## Computed Young's modulus, density and volume per atom for crystals that contain nitrogen

We calculated the Young's modulus, density and volume per atom of 6 crystals that contain nitrogen. The method was TPSS, and the runs were done in VASP.

| crystal | Young's modulus (GPa) | density (g/cm³) | volume per atom (Å³) |
|---|---|---|---|
| V4CN3 (Pm-3m) | 445.35 | 6.113 | 8.8 |
| AlN (NiAs type) | 438.32 | 3.980 | 8.6 |
| HfN (rock salt) | 409.22 | 13.785 | 11.6 |
| AlN (zinc blende) | 302.61 | 3.225 | 10.6 |
| LiRuN (P6_3mc) | 83.81 | 5.320 | 12.7 |
| KYMgN2 (P-4m2) | 44.14 | 2.718 | 22.0 |

The Young's modulus and the volume per atom tend to go opposite ways. A higher Young's modulus usually comes with a smaller volume per atom. There can be exceptions. Not every pair follows this. For V4CN3, the Young's modulus is 445.35 GPa, above the 438.32 GPa of AlN (NiAs type). But the volume per atom of V4CN3 is 8.8 Å³, which is larger than the 8.6 Å³ of AlN (NiAs type). V4CN3 has the highest Young's modulus here, 445.35 GPa. KYMgN2 has the lowest, 44.14 GPa.